Listed below are the band gaps of 11 crystals that contain oxygen, as calculated with optB88-vdW in CP2K 2026.2. These calculations start from structures that had already been relaxed with PBEsol. Mean atomic masses are derived from the formulas and do not come from the calculations.

| crystal | structure | mean atomic mass (u) | band gap (eV) |
|---|---|---|---|
| HfSnO4 | Cmmm | 60.20 | 2.477 |
| In2Si2O7 | C2/m | 36.16 | 2.904 |
| SnO2 | Pbcn | 50.24 | 1.261 |
| Ba2ZnMoO6 | Fm-3m | 53.20 | 2.261 |
| Bi2O3 | P-42_1c | 93.19 | 1.431 |
| BaTi2PbO6 | I4mm | 53.63 | 1.930 |
| ZrO2 | Pca2_1 | 41.07 | 3.950 |
| KLi4NbO5 | P-1 | 21.80 | 4.070 |
| LaTa2AgO7 | I-4m2 | 65.52 | 1.314 |
| TiO2 | Pbcn | 26.62 | 2.635 |
| In2O3 | R-3c | 55.53 | 1.171 |

As a tendency, band gap drops as mean atomic mass grows. Entries with a higher mean atomic mass generally show a smaller band gap. One exception is HfSnO4: its mean atomic mass is higher than that of SnO2 (60.20 u against 50.24 u), yet its band gap is larger, at 2.477 eV against 1.261 eV. At the top end of the band gap range stands KLi4NbO5 with 4.070 eV. The bottom end is In2O3 with 1.171 eV. Some of these crystals exist only on paper. The calculations do not tell whether all of them can be made.